## Surface energy and minimum direct gap for a set of films with (010) faces

This table collects surface energy and minimum direct gap for 11 films with (010) faces, each calculated with PBEsol in Quantum ESPRESSO 7.5.

| crystal | crystal structure | film | surface energy (J/m²) | minimum direct gap (eV) |
|---|---|---|---|---|
| GaInN2(010) | Cm | 8.4 Å | 1.52 | 0.782 |
| TiSnO4(010) | Cmmm | 10.0 Å | 0.88 | 1.611 |
| Al2GaIn3As3P3(010) | Cm | 12.3 Å | 0.75 | 1.279 |
| Ga4SbAs3(010) | Cm | 8.2 Å | 0.52 | 1.292 |
| Zn5SeS4(010) | Cm | 3.8 Å | 0.40 | 2.752 |
| AlAuS3(010) | Cc | 16.9 Å | 0.31 | 0.443 |
| Rb2S(010) | Pnma | 10.1 Å | 0.24 | 1.640 |
| NaAgH2F4(010) | C2/m | 5.3 Å | 0.22 | 2.884 |
| Rb2K3Cl5(010) | C2/m | 8.0 Å | 0.20 | 4.230 |
| CsPbBr3(010) | Pnma | 4.5 Å | 0.13 | 3.833 |
| K4NaCl5(010) | Immm | 12.3 Å | 0.12 | 4.939 |

The largest minimum direct gap in the table belongs to K4NaCl5(010), at 4.939 eV, and the smallest to AlAuS3(010), at 0.443 eV. On the whole, surface energy runs against minimum direct gap: where the minimum direct gap is larger, the surface energy tends to be lower. Compare TiSnO4(010) with AlAuS3(010). TiSnO4(010) has the larger minimum direct gap, 1.611 eV against 0.443 eV, and still its surface energy of 0.88 J/m² is higher than the 0.31 J/m² of AlAuS3(010). Similar minimum direct gaps (1.611 eV for TiSnO4(010), 1.640 eV for Rb2S(010)) do not bring similar surface energies here: 0.88 J/m² against 0.24 J/m². For the 3 entries that contain gallium, the mean minimum direct gap comes to 1.118 eV, while the rest come to 2.792 eV.